**Computed transverse speed of sound, longitudinal speed of sound and elastic constant C12 for a set of crystals of three elements**

The following table reports the transverse speed of sound, longitudinal speed of sound and elastic constant C12 of 21 crystals of three elements. All values were computed at the HSE06 level with the unnamed code.

| crystal | transverse speed of sound (km/s) | longitudinal speed of sound (km/s) | C12 (GPa) |
|---|---|---|---|
| ScSiO (R-3m) | 4.678 | 8.120 | 85.39 |
| VW2N3 (R32) | 4.180 | 7.341 | 203.53 |
| V6CoRh (Pm-3) | 4.044 | 7.341 | 133.69 |
| Mg2Sc6O (Fm-3m) | 3.955 | 6.554 | 46.04 |
| Nb2Al3Pt (P6_3/mmc) | 3.697 | 6.343 | 88.61 |
| GaIrO4 (I4_1md) | 3.522 | 6.737 | 73.35 |
| ZrNiGe (half-Heusler) | 3.501 | 6.071 | 92.69 |
| NbNi2Rh (P4/mmm) | 3.448 | 6.330 | 208.26 |
| Al2Ru3Mo3 (R32) | 3.273 | 6.425 | 194.23 |
| MgHfF6 (R-3) | 3.052 | 5.464 | 35.70 |
| AlRu3W2 (P4/mmm) | 3.014 | 5.795 | 215.89 |
| Ti3Co4Cu (R-3m) | 2.930 | 6.194 | 154.42 |
| Y3InO (Pm-3m) | 2.835 | 4.976 | 56.31 |
| CaPbO3 (R-3) | 2.715 | 5.232 | 114.66 |
| NbVMo2 (P4/mmm) | 2.630 | 5.972 | 240.41 |
| La3InO (Pm-3m) | 2.477 | 4.285 | 41.81 |
| ScAuO2 (R-3m) | 2.422 | 5.080 | 72.98 |
| ScAgS2 (P3m1) | 2.340 | 4.882 | 44.51 |
| AlGaSe5 (I-4) | 2.183 | 3.285 | -14.22 |
| KInSe2 (R-3m) | 2.099 | 3.789 | 32.80 |
| CdPbSe2 (P4/mmm) | 1.929 | 3.517 | 51.06 |

- Crystals with a higher transverse speed of sound tend to have a higher longitudinal speed of sound as well.
- An exception is ZrNiGe: its transverse speed of sound (3.501 km/s) is higher than that of Al2Ru3Mo3 (3.273 km/s), yet its longitudinal speed of sound (6.071 km/s) is lower than that of Al2Ru3Mo3 (6.425 km/s).
- The trend is also broken by MgHfF6 relative to Ti3Co4Cu: despite a higher transverse speed of sound (3.052 km/s versus 2.930 km/s), MgHfF6 shows a longitudinal speed of sound of 5.464 km/s, which is lower than the 6.194 km/s of Ti3Co4Cu.
- The highest transverse speed of sound in the table is that of ScSiO, at 4.678 km/s, whereas CdPbSe2, at 1.929 km/s, has the lowest.
- Averaged over the 3 crystals that contain selenium, the transverse speed of sound is 2.070 km/s, and over the others 3.262 km/s.